## Table of elastic constant C44, product of resistivity and mean free path and phonon-limited resistivity at 300 K for elemental crystals

The table lists the elastic constant C44, product of resistivity and mean free path and phonon-limited resistivity at 300 K of 16 elemental crystals, calculated with r2SCAN in the unnamed code.

```
crystal  structure  C44 (GPa)  resistivity × mean free path (×10⁻¹⁶ Ω m²)  resistivity from phonons at 300 K (μΩ cm)
Li             bcc         11                                         9.7                                        9.9
Rh             fcc        199                                         3.2                                        4.5
Hf             fcc         72                                         6.8                                       30.2
Os             hcp        274                                         5.6                                        7.3
Zr             hcp         34                                        14.6                                       42.3
Cu             fcc         92                                         6.6                                        1.7
Ca             fcc         17                                        12.7                                        5.8
Au        P6_3/mmc         15                                         8.6                                        3.2
Ag             fcc         45                                         8.5                                        1.8
Zr             fcc         51                                         6.2                                       34.6
Re             fcc        244                                         4.7                                       12.1
Li             fcc         11                                         9.6                                        8.9
Ir             fcc        279                                         3.7                                        4.7
Na             bcc          6                                        14.4                                        3.0
Hf          P6/mmm         59                                        17.5                                       35.7
Ag        P6_3/mmc         25                                         8.6                                        2.0
```

A higher elastic constant C44 mostly goes with a smaller product of resistivity and mean free path in this table. The tendency does not hold for Hf (P6/mmm) and Au. Although Hf (P6/mmm) has a higher elastic constant C44, 59 GPa against 15 GPa, its product of resistivity and mean free path of 17.5 ×10⁻¹⁶ Ω m² is larger than the 8.6 ×10⁻¹⁶ Ω m² of Au. A similar exception appears for Zr (hcp) relative to Li (fcc). Its elastic constant C44 is higher (34 GPa against 11 GPa), while its product of resistivity and mean free path is larger (14.6 ×10⁻¹⁶ Ω m² against 9.6 ×10⁻¹⁶ Ω m²).